For 16 crystals that contain zinc, we calculated the band gap on the k-point mesh and maximum atomic spin moment with PBE+U, using VASP. The results are collected in the table that follows. Zero stands for any gap under 0.1 eV.

```
crystal      structure  gap on the k-point mesh (eV)  max. spin moment of an atom (μB)
K2VZnO4         Cmc2_1                           1.4                               1.0
Nb2ZnNi3O9        P3c1                           2.7                               1.8
V3ZnAg4O8         C2/m                           1.0                               1.9
VZn4GaO7          C2/c                           1.0                               1.9
MgZnCr2O6           R3                           0.5                               2.1
RbZnNiF6          Imma                           1.5                               2.3
Li2ZnNiF7         Ima2                           1.7                               2.3
Zn7CdCo2O10       P3m1                           0.0                               2.7
KZn3CoF9            Cc                           2.7                               2.8
LiZnCrF6         P-31c                           3.9                               2.9
Zn2Cr2SiO7     P-42_1m                           2.4                               3.0
MnZn3InO6           Cm                           0.5                               3.8
ZnTl2FeF7         Imma                           2.9                               4.4
MnZnFe4O8        F-43m                           1.6                               4.5
Ba2MnZn2F10       C2/m                           3.6                               4.7
Eu2ZnP2         Cmc2_1                           0.0                               6.7
```

Of all the crystals in the table, Eu2ZnP2 has the largest maximum atomic spin moment, at 6.7 μB, and K2VZnO4 has the smallest, at 1.0 μB. Knowing the maximum atomic spin moment of a crystal here tells us little about its band gap on the k-point mesh. Of the crystals in the table, 3 contain vanadium. Their mean maximum atomic spin moment is 1.6 μB, against 3.4 μB for the others.